**Films with (11-20) faces: band gap and ionisation energy**

The table lists the band gap and ionisation energy of 15 films with (11-20) faces, calculated with revPBE in GPAW 26.7.0. The geometries come from a prior relaxation with PBEsol.

| crystal | crystal structure | film | band gap (eV) | ionisation energy (eV) |
|---|---|---|---|---|
| MgCd2AsP(11-20) | P3m1 | 8.4 Å | 0.22 | 4.3 |
| Zn2TeS(11-20) | R3m | 8.1 Å | 2.00 | 5.4 |
| MgZnO2(11-20) | P3m1 | 8.2 Å | 2.21 | 5.6 |
| CsRbSnF6(11-20) | P3m1 | 9.3 Å | 4.95 | 7.8 |
| Pb2SeS(11-20) | R-3m | 4.2 Å | 1.71 | 4.7 |
| VInC2(11-20) | R3m | 6.8 Å | 0.21 | 3.9 |
| InBAsP(11-20) | P3m1 | 3.7 Å | 1.10 | 5.1 |
| ZnCdTeSe(11-20) | P3m1 | 6.4 Å | 1.99 | 5.4 |
| Al2SbP(11-20) | P3m1 | 8.2 Å | 1.29 | 5.0 |
| Zn2PI(11-20) | R3m | 8.1 Å | 2.06 | 5.3 |
| BN(11-20) | wurtzite | 12.7 Å | 4.07 | 6.6 |
| AlGaSbP(11-20) | R3m | 8.2 Å | 0.92 | 4.9 |
| Y2H2C(11-20) | P-3m1 | 7.3 Å | 0.15 | 2.2 |
| Zn4SeS3(11-20) | P3m1 | 5.7 Å | 2.73 | 6.0 |
| Ga2AsP(11-20) | P3m1 | 3.9 Å | 1.97 | 5.4 |

A larger band gap tends to come with a higher ionisation energy. The trend does not always hold. Pb2SeS(11-20) has a larger band gap than InBAsP(11-20) (1.71 eV against 1.10 eV), yet its ionisation energy is lower: 4.7 eV compared with 5.1 eV. A further case is Zn2PI(11-20) against ZnCdTeSe(11-20). Although Zn2PI(11-20) has the larger band gap (2.06 eV versus 1.99 eV), its ionisation energy is lower, at 5.3 eV compared with 5.4 eV for ZnCdTeSe(11-20). The highest ionisation energy belongs to CsRbSnF6(11-20) with 7.8 eV, the lowest ionisation energy to Y2H2C(11-20) with 2.2 eV.